## Values of volume per atom, electronic permittivity and effective electron mass for crystals that contain hafnium

Here 7 crystals that contain hafnium are listed with volume per atom, electronic permittivity and effective electron mass. These values were calculated in the unnamed code with r2SCAN+D3(BJ)-ATM.

| crystal | volume per atom (Å³) | electronic relative permittivity | electron mass (mₑ) |
|---|---|---|---|
| HfZn2SnO6 (R3) | 11.400 | 4.299 | 0.3 |
| Sr2HfSnO6 (Fm-3m) | 13.580 | 3.886 | 0.4 |
| HfZn2SiO6 (R3) | 9.899 | 4.140 | 0.4 |
| HfZnO3 (R-3) | 11.460 | 4.330 | 0.4 |
| Hf2SiSnO8 (I-4m2) | 11.887 | 4.002 | 0.6 |
| Sr2HfSiO6 (Fm-3m) | 11.520 | 3.932 | 0.7 |
| Sr2HfGeO6 (Fm-3m) | 12.245 | 4.000 | 0.9 |

The electronic permittivity ranges from 3.886 for Sr2HfSnO6 to 4.330 for HfZnO3. Crystals with a higher electronic permittivity mostly have a smaller volume per atom. The rule has exceptions. The tendency fails for HfZnO3 and HfZn2SiO6. The electronic permittivity is 4.330 for HfZnO3 and 4.140 for HfZn2SiO6. The volume per atom is 11.460 Å³ for HfZnO3 and 9.899 Å³ for HfZn2SiO6, so that of HfZnO3 is larger.